Calculated band gaps of crystals that contain oxygen

In this section we turn to 10 crystals that contain oxygen, whose band gaps were calculated with revPBE using GPAW and are set out in the table below. It should be said that the structures were not relaxed in these calculations but had been relaxed beforehand with PBE. The column of mean atomic masses is derived from the formulae and does not depend on the calculations. Calculations with revPBE commonly underestimate band gaps compared with measurement.

```
crystal               mean atomic mass (u)  band gap (eV)
CdCu2O3 (P3m1)                          48            0.0
ZnTeO4 (Pnma)                           43            1.2
MgZn2O3 (P6_3mc)                        34            1.4
AlIn3O6 (R3)                            47            1.6
AlCuO2 (R-3m)                           31            1.8
Ba3HfTi2O9 (Cmmm)                       55            2.1
ScPb2SbO6 (P4/mmm)                      68            2.2
ZrHfTi2Pb4O12 (Imm2)                    69            2.3
HfAl2PbO6 (Imm2)                        54            3.1
Sr2HfSnO6 (P4/mmm)                      57            3.4
```

The mean atomic mass broadly follows the band gap, so that crystals whose band gap is larger tend to have a mean atomic mass that is higher too. The tendency does not hold everywhere. Compared with CdCu2O3, AlCuO2 has the larger band gap (1.8 eV against 0.0 eV) but a mean atomic mass that is lower, 31 u against 48 u.

The band gaps range from 0.0 eV for CdCu2O3 up to 3.4 eV for Sr2HfSnO6. Grouping the crystals shows a mean band gap of 2.7 eV for the 4 that contain hafnium, set against 1.4 eV for all the others.